Table of elastic constant C13, elastic constant C33, Poisson's ratio and lattice parameter a for 20 crystals of space group R3 that contain oxygen. The calculations were done in SevenNet with SevenNet-0+D3(BJ).

```
crystal    C13 (GPa)  C33 (GPa)  Poisson's ratio  a (Å)
NaLiTa2O6         79      218.6             0.25   5.34
Mg2ZrSiO6         72      185.9             0.26   5.10
MgZnSi2O6         63      288.4             0.27   4.76
Mg2HfSiO6         79      217.6             0.27   5.07
Mg2TiSiO6         89      281.1             0.28   4.93
Al3InO6          111      320.8             0.28   4.97
LaGa2BiO6         78      197.9             0.30   5.56
ScGa2BiO6         84      181.1             0.31   5.38
Lu2AlGaO6        128      252.2             0.31   5.27
Sc3BiO6           98      178.3             0.32   5.53
MgCdSn2O6         92      175.3             0.33   5.43
LaY2ScO6          96      168.1             0.33   5.78
MgZnSn2O6         97      199.3             0.34   5.32
LuIn3O6          110      191.1             0.34   5.56
ScIn3O6          115      197.2             0.34   5.50
In3BiO6           97      148.6             0.35   5.69
Cd2SiGeO6         98      230.5             0.36   5.04
Zn2SiSnO6         89      221.7             0.39   5.12
Zn2GeSnO6         97      205.4             0.39   5.20
LiTa2AuO6         84      205.2             0.39   5.38
```

The lattice parameter a of LaY2ScO6 is largest in the table at 5.78 Å, while that of MgZnSi2O6 is smallest at 4.76 Å. Roughly speaking, lattice parameter a runs against elastic constant C33: a higher elastic constant C33 mostly goes with a smaller lattice parameter a.

Not every pair follows it. For NaLiTa2O6 the elastic constant C33 is 218.6 GPa and for Mg2ZrSiO6 it is 185.9 GPa, but the lattice parameter a of NaLiTa2O6 (5.34 Å) is larger than that of Mg2ZrSiO6 (5.10 Å). Down the group the lattice parameter a goes back and forth, as Mg2TiSiO6 4.93 Å, Mg2ZrSiO6 5.10 Å, Mg2HfSiO6 5.07 Å shows. If we group the 6 crystals that contain silicon on their own, their lattice parameter a averages 5.00 Å. The others average 5.42 Å. Keep in mind that these calculations say nothing about whether every crystal here can actually be made. Some exist only on paper.